For 12 crystals that contain oxygen, the table gives the minimum direct gaps as calculated with RPBE+D3 in GPAW. Structures come from an earlier relaxation with PBE. Mean atomic masses come from the formulas, not from the calculations.

```
crystal                    mean atomic mass (u)  minimum direct gap (eV)
Zn3CdO4 (P3m1)                             46.6                      0.3
SrPbO3 (Cmcm)                              68.6                      0.9
Sn2CO6 (C222)                              38.4                      1.7
RbNaBi2O4 (C2)                             73.8                      2.3
RbLiBi2O4 (C2)                             71.8                      2.4
ZnBeO2 (I-42d)                             26.6                      2.7
MgZnO2 (R-3m)                              30.4                      2.8
Mg2ZnO3 (C2/m)                             27.0                      3.3
GaAsO4 (P3_121)                            34.8                      3.3
LaGaO3 (cubic perovskite)                  51.3                      3.7
RbBe2BO3F2 (R32)                           22.3                      6.2
Si2CO6 (C222)                              18.2                      6.3
```

Crystals with a larger minimum direct gap mostly have a lower mean atomic mass. LaGaO3 goes against this: its minimum direct gap is larger than that of ZnBeO2 (3.7 eV against 2.7 eV), yet its mean atomic mass is higher (51.3 u against 26.6 u). The largest minimum direct gap belongs to Si2CO6 at 6.3 eV, the smallest minimum direct gap to Zn3CdO4 at 0.3 eV.